# A table of elastic constant C13 and longitudinal speed of sound for crystals of two elements

The elastic constant C13 and longitudinal speed of sound shown below were not measured but calculated, with PBE in GPAW, for 13 crystals of two elements.

```
crystal	structure	C13 (GPa)	longitudinal speed of sound (km/s)
Si3N4	P6_3/m	107	11.218
AlCo	CsCl type	132	7.304
NiRu2	CdI2 type	120	6.255
LiAl3	I4/mmm	41	7.032
YGa2	P6/mmm	43	4.836
InBi	wurtzite	17	2.717
MnSe	wurtzite	39	4.021
InSb	wurtzite	20	3.417
WSe3	P6/mmm	18	4.253
YB2	P6/mmm	79	8.547
Si7Ge5	P3m1	26	6.533
InAs	wurtzite	26	3.927
Si2Ge	I4_1/amd	50	6.875
```

If we sort the table by elastic constant C13, AlCo comes out on top with 132 GPa, and InBi sits at the bottom with 17 GPa. The elastic constant C13 and the longitudinal speed of sound generally go up together here: where the elastic constant C13 is higher, the longitudinal speed of sound is usually higher too. Not every pair follows the trend, however. NiRu2 has a higher elastic constant C13 than LiAl3, with 120 GPa compared with 41 GPa, but its longitudinal speed of sound of 6.255 km/s is lower than the 7.032 km/s of LiAl3.